# Table of band gap, mean nearest-neighbour distance, density and formation energy for crystals that contain scandium

Below are the band gap, mean nearest-neighbour distance, density and formation energy of 6 crystals that contain scandium. All values come from calculations with PBEsol in VASP 6.6.1.

```
crystal     structure  band gap (eV)  mean nearest-neighbour distance (Å)  density (g/cm³)  formation energy (eV/atom)
Sc5BN6           P3m1           1.59                               1.9588            3.422                       -1.43
ScGaInN3           Pc           1.26                               2.0144            5.511                       -0.73
BaSc2SnO6      P4/mmm           0.00                               2.1803            5.442                       -2.43
YSc3GaInN6         Cm           1.05                               2.1931            5.797                       -1.29
ScNiPtSi2        I4mm           0.00                               2.4187            7.872                       -0.80
YScGaAu         P-42m           0.00                               2.9724            8.083                       -0.71
```

A mean band gap of 1.30 eV is found for the 3 crystals that contain nitrogen, against 0.00 eV for the remaining ones. There is a general trend in the table. When the band gap is larger, the mean nearest-neighbour distance is in most cases smaller. Compare YSc3GaInN6 with BaSc2SnO6: the band gap is larger for YSc3GaInN6 (1.05 eV) than for BaSc2SnO6 (0.00 eV), while the mean nearest-neighbour distance of YSc3GaInN6 (2.1931 Å) is larger than that of BaSc2SnO6 (2.1803 Å). This is an exception to the tendency. With PBEsol, calculated band gaps tend to come out smaller than measured values.